For 11 crystals of three elements I calculated the mean nearest-neighbour distance, transverse speed of sound and longitudinal speed of sound with PBEsol, using the unnamed plane-wave code, and collected the results below.

```
crystal,structure,mean nearest-neighbour distance (Å),transverse speed of sound (km/s),longitudinal speed of sound (km/s)
Be4Te3O,P-43m,2.02,3.0,5.2
Ti2PdSi2,P4/mbm,2.44,4.2,7.2
Mg2SeS,R-3m,2.64,3.7,6.2
ZnIn2S4,spinel,2.43,2.5,5.0
Zn2HgO3,R-3m,2.05,1.6,4.4
Ti2AlB,P6_3/mmc,2.35,4.5,7.6
GaIn2Bi3,I-4m2,2.83,1.4,2.8
Mg4TeS3,Pm,2.49,2.4,5.1
LuTaO4,Pmn2_1,1.93,2.0,5.0
SnTeS,F-43m,2.71,1.2,2.9
V2Zn3Al3,C222,2.59,3.4,6.1
```

Of all the crystals here, SnTeS has the lowest transverse speed of sound, 1.2 km/s, and Ti2AlB the highest, 4.5 km/s. There is a rough trend. A higher transverse speed of sound usually comes with a higher longitudinal speed of sound. This does not hold for ZnIn2S4 and Mg4TeS3, though: the transverse speed of sound of ZnIn2S4 is higher (2.5 km/s compared with 2.4 km/s), yet its longitudinal speed of sound is lower than that of Mg4TeS3 (5.0 km/s compared with 5.1 km/s).